### Crystals of space group Cm: bulk modulus and transverse speed of sound

Here we report the bulk modulus and transverse speed of sound for 10 crystals of space group Cm, all calculated with PET-OMat-S using UPET.

```
crystal       bulk modulus (GPa)  transverse speed of sound (km/s)
Al4In2As3P3                 66.6                             3.115
MgZnPb2Te4                  30.8                             1.441
AlB3AsN3                   144.2                             4.683
Y2Sc2AlInN6                150.0                             4.360
Bi2Sb2Te3Se3                14.2                             1.199
ScAl2Ga2InN6               155.9                             4.008
Sc3AlGa2N6                 129.1                             3.623
Si2GeSn5                    43.8                             2.378
Si3GeSn2                    58.2                             3.003
BaSr3Pb4                    26.8                             1.419
```

In most cases, a crystal whose bulk modulus is higher also has a higher transverse speed of sound. The tendency does not hold for ScAl2Ga2InN6 and AlB3AsN3. Although ScAl2Ga2InN6 has a higher bulk modulus (155.9 GPa, against 144.2 GPa for AlB3AsN3), its transverse speed of sound of 4.008 km/s is lower than the 4.683 km/s of AlB3AsN3. The transverse speed of sound ranges from 1.199 km/s for Bi2Sb2Te3Se3 to 4.683 km/s for AlB3AsN3. Whether all of these crystals can be made lies outside what these calculations show. Some are known only on paper.